Table of formation energy, volume per atom and density for crystals of space group Cmm2

This table collects calculated formation energy, volume per atom and density for 9 crystals of space group Cmm2, obtained with PBEsol in VASP. The mean atomic mass is not a result of the calculations but follows from the formula.

| crystal | formation energy (eV/atom) | volume per atom (Å³) | mean atomic mass (u) | density (g/cm³) |
|---|---|---|---|---|
| MgCdB4H16 | -0.103 | 8.724 | 8.91 | 1.696 |
| Ca2MgZnI2N2 | -0.808 | 24.204 | 56.46 | 3.873 |
| ZrTi2GeO8 | -2.846 | 10.727 | 32.30 | 5.000 |
| HfSiGe2O8 | -2.407 | 9.768 | 39.99 | 6.798 |
| W2GeSnO8 | -1.810 | 12.730 | 57.25 | 7.468 |
| Fe7NiB4 | -0.359 | 8.613 | 41.07 | 7.918 |
| Hf2WMoSi8 | -0.456 | 14.544 | 71.79 | 8.196 |
| ZrCo5IrGe6 | -0.402 | 13.277 | 77.99 | 9.754 |
| Zr2V3W4Mo | 0.041 | 15.704 | 116.66 | 12.335 |

Among these crystals, the volume per atom is largest for Ca2MgZnI2N2 (24.204 Å³) and smallest for Fe7NiB4 (8.613 Å³). Crystals with a larger volume per atom tend to have a higher mean atomic mass. Ca2MgZnI2N2 and ZrCo5IrGe6 are one exception to this tendency: Ca2MgZnI2N2 has the larger volume per atom (24.204 Å³ against 13.277 Å³), yet its mean atomic mass is lower (56.46 u against 77.99 u).